Table of density, mean nearest-neighbour distance and minimum direct gap for crystals that contain germanium

Calculated density, mean nearest-neighbour distance and minimum direct gap are given here for 8 crystals that contain germanium. The method is r2SCAN, and the program is VASP.

```
crystal	structure	density (g/cm³)	mean nearest-neighbour distance (Å)	minimum direct gap (eV)
ZnCu2GeSe2S2	Pmn2_1	5.031	2.3021	0.635
Si5Ge	Pmma	2.877	2.3595	0.890
Si4Ge11Sn	Pm	4.703	2.4178	0.220
Zn2SiGeN4	P2_1	5.515	1.8403	3.178
CdAg2GeS4	Pmn2_1	4.778	2.3389	1.055
HgGeH2O4	Pmc2_1	7.178	1.4225	0.825
Sc4GeO8	C2/m	4.043	1.9725	4.127
Ge5SnN8	R-3m	6.716	1.9434	1.765
```

The table shows a tendency. As the density grows, the mean nearest-neighbour distance mostly falls. Compare CdAg2GeS4 with Sc4GeO8. The density of CdAg2GeS4 is higher: 4.778 g/cm³ against 4.043 g/cm³. The mean nearest-neighbour distance of CdAg2GeS4 is larger: 2.3389 Å against 1.9725 Å. At 2.4178 Å, Si4Ge11Sn has the largest mean nearest-neighbour distance in the table. At the other end stands HgGeH2O4, with 1.4225 Å. Calculations of this kind do not show whether all of these crystals can be made. Some of them exist only on paper.